### Survey of films with (10-10) faces: surface energy and mean nearest-neighbour distance

The table lists the surface energy and mean nearest-neighbour distance of 13 films with (10-10) faces, all calculated with EAM in LAMMPS.

| crystal | crystal structure | film | surface energy (J/m²) | mean nearest-neighbour distance (Å) |
|---|---|---|---|---|
| Ru(10-10) | hcp | 14.1 Å | 2.932 | 2.650 |
| TaW2(10-10) | CdI2 type | 11.8 Å | 2.828 | 2.724 |
| TaW6(10-10) | R-3 | 6.8 Å | 2.686 | 2.699 |
| Al3CoNi2(10-10) | P-3m1 | 14.0 Å | 2.575 | 2.430 |
| WMo2(10-10) | CdI2 type | 11.5 Å | 2.556 | 2.690 |
| Cu5W(10-10) | P6_322 | 11.6 Å | 2.046 | 2.488 |
| Fe3Co3NiPd2(10-10) | P31m | 15.4 Å | 1.896 | 2.499 |
| Fe2Ni(10-10) | P-3m1 | 3.5 Å | 1.819 | 2.369 |
| TaAl(10-10) | R-3m | 6.7 Å | 1.422 | 2.776 |
| AlCu(10-10) | R-3m | 6.3 Å | 1.395 | 2.517 |
| CoAg(10-10) | R-3m | 5.4 Å | 1.307 | 2.554 |
| Al(10-10) | hcp | 9.9 Å | 0.689 | 2.730 |
| Ag(10-10) | hcp | 4.9 Å | 0.655 | 2.830 |

Ru(10-10) has the highest surface energy in the table, 2.932 J/m², and Ag(10-10) has the lowest, at 0.655 J/m². No clear connection between the surface energy and the mean nearest-neighbour distance appears among these crystals. The 4 crystals that contain tungsten have a mean surface energy of 2.529 J/m², the others one of 1.632 J/m².